The table below lists the density, formation energy and mean nearest-neighbour distance of 14 crystals of space group I2_12_12_1, calculated with MACE-MPA-0 in MACE. The mean atomic mass is not a calculated result. It follows directly from the formula.

```
crystal   mean atomic mass (u)  density (g/cm³)  formation energy (eV/atom)  mean nearest-neighbour distance (Å)
InAgTeSe                 107.3             5.56                       -0.37                                 2.71
InAuSeS                  105.7             6.63                       -0.31                                 2.51
ZnCdTeSe                  96.1             5.36                       -0.57                                 2.61
AlGaBiAs                  95.2             5.63                       -0.14                                 2.58
Al3GaSb4                  79.7             4.43                       -0.17                                 2.69
SnSeS                     76.6             4.10                       -0.32                                 2.48
ZnSnAsP                   72.5             4.88                       -0.20                                 2.47
Zn2HgS3                   71.3             5.90                       -0.41                                 2.44
ZnCdSeO                   68.2             5.82                       -0.95                                 2.20
ZrSeS                     67.4             3.32                       -1.13                                 2.47
LiGaAsCl                  46.8             3.34                       -0.81                                 2.40
LaTiNO2                   46.6             6.17                       -2.83                                 2.09
MgZnGeO4                  32.3             4.25                       -2.08                                 1.84
MgZnSiO4                  26.0             3.65                       -2.55                                 1.75
```

Formation energy and mean atomic mass tend to rise together here, with some exceptions. Against the tendency, Al3GaSb4 shows a higher formation energy than InAgTeSe (-0.17 eV/atom vs. -0.37 eV/atom), while its mean atomic mass is lower (79.7 u vs. 107.3 u). Comparing ZnSnAsP with ZnCdTeSe gives another exception. The formation energy is higher for ZnSnAsP (-0.20 eV/atom, compared with -0.57 eV/atom for ZnCdTeSe), yet the mean atomic mass of ZnSnAsP is lower (72.5 u, compared with 96.1 u for ZnCdTeSe). Formation energy ranges from -2.83 eV/atom for LaTiNO2 up to -0.14 eV/atom for AlGaBiAs. Splitting the table, the 4 crystals that contain oxygen average -2.10 eV/atom in formation energy, while the remaining ones average -0.44 eV/atom.